Mean nearest-neighbour distance and density of crystals of two elements

We ran MEAM in LAMMPS 22 Jul 2025 on 7 crystals of two elements. What came out is the mean nearest-neighbour distance and density you see in the table. Everything is calculated except the mean atomic mass. That one you read off the formula.

\begin{tabular}{lrrrr}
\hline
crystal & structure & mean nearest-neighbour distance (Å) & mean atomic mass (u) & density (g/cm³) \\
\hline
TiPt3 & Cu3Au type & 2.789 & 158.28 & 17.140 \\
CoPd3 & Cu3Au type & 2.681 & 94.55 & 11.525 \\
ZrCu & P4/nmm & 2.641 & 77.39 & 7.453 \\
Co2Cu & I4/mcm & 2.370 & 60.47 & 7.988 \\
MnCo7 & Cmm2 & 2.495 & 58.43 & 8.740 \\
MnNi3 & I4/mmm & 2.517 & 57.75 & 8.489 \\
AlCo & CsCl type & 2.476 & 42.96 & 6.105 \\
\hline
\end{tabular}

The mean nearest-neighbour distance runs from 2.370 Å for Co2Cu up to 2.789 Å for TiPt3. Put the mean atomic mass next to the mean nearest-neighbour distance. Mostly, when one goes up, so does the other. Here's an exception. The mean atomic mass of Co2Cu, 60.47 u, is higher than the 57.75 u of MnNi3. Even so, the mean nearest-neighbour distance of Co2Cu is smaller: 2.370 Å, where MnNi3 has 2.517 Å.